The table lists the mean nearest-neighbour distance and surface energy of 17 films that contain platinum. We calculate all values with PET-OMAD-S in UPET.

| crystal | crystal structure | film | mean nearest-neighbour distance (Å) | surface energy (J/m²) |
|---|---|---|---|---|
| In2Pt(111) | antifluorite | 11.0 Å | 2.74 | 0.8 |
| Cs2PtBr6(110) | Fm-3m | 11.7 Å | 2.74 | 0.1 |
| PtPb4(001) | Ccce | 6.7 Å | 2.71 | 0.6 |
| Pd2Pt3(100) | C2/m | 4.0 Å | 2.66 | 1.8 |
| SrPtAs(11-20) | P6_3/mmc | 6.5 Å | 2.66 | 1.0 |
| PdPtSnSb(11-20) | P3m1 | 6.2 Å | 2.65 | 1.0 |
| PtSb2(10-10) | P-3m1 | 10.4 Å | 2.62 | 0.9 |
| PtIr3(010) | Pmmn | 3.8 Å | 2.60 | 2.8 |
| Cu3Pt(111) | Cu3Au type | 10.8 Å | 2.56 | 1.6 |
| AlPt(001) | P2_13 | 9.8 Å | 2.53 | 1.6 |
| TiPtGe2(010) | Pmc2_1 | 12.9 Å | 2.52 | 1.5 |
| TiPtGe(110) | half-Heusler | 6.4 Å | 2.50 | 2.0 |
| Al4CuPt(100) | I422 | 6.1 Å | 2.49 | 1.5 |
| Cu2Pt(100) | P2_1/m | 8.9 Å | 2.46 | 2.0 |
| TiPtSi2(010) | P2_1/m | 3.7 Å | 2.42 | 1.8 |
| Pt2Si(10-10) | P-62m | 22.5 Å | 2.41 | 1.7 |
| PtIrSi2(010) | Pmc2_1 | 18.2 Å | 2.38 | 2.4 |

The surface energy and the mean nearest-neighbour distance run in opposite directions: where the surface energy is higher, the mean nearest-neighbour distance is usually smaller. The trend does not hold for PtIr3(010) and Pt2Si(10-10). Although the surface energy of PtIr3(010) is higher (2.8 J/m² against 1.7 J/m²), its mean nearest-neighbour distance is larger (2.60 Å against 2.41 Å).

Another exception involves TiPtGe2(010) and Pd2Pt3(100). Here Pd2Pt3(100) shows the higher surface energy, 1.8 J/m² against 1.5 J/m², and nevertheless a larger mean nearest-neighbour distance, 2.66 Å against 2.52 Å for TiPtGe2(010). We split the table into the 3 crystals that contain silicon and the others. Their mean surface energy is 2.0 J/m² and 1.4 J/m², respectively. With 2.8 J/m², PtIr3(010) reaches the highest surface energy of the set. Cs2PtBr6(110) marks the other end with 0.1 J/m².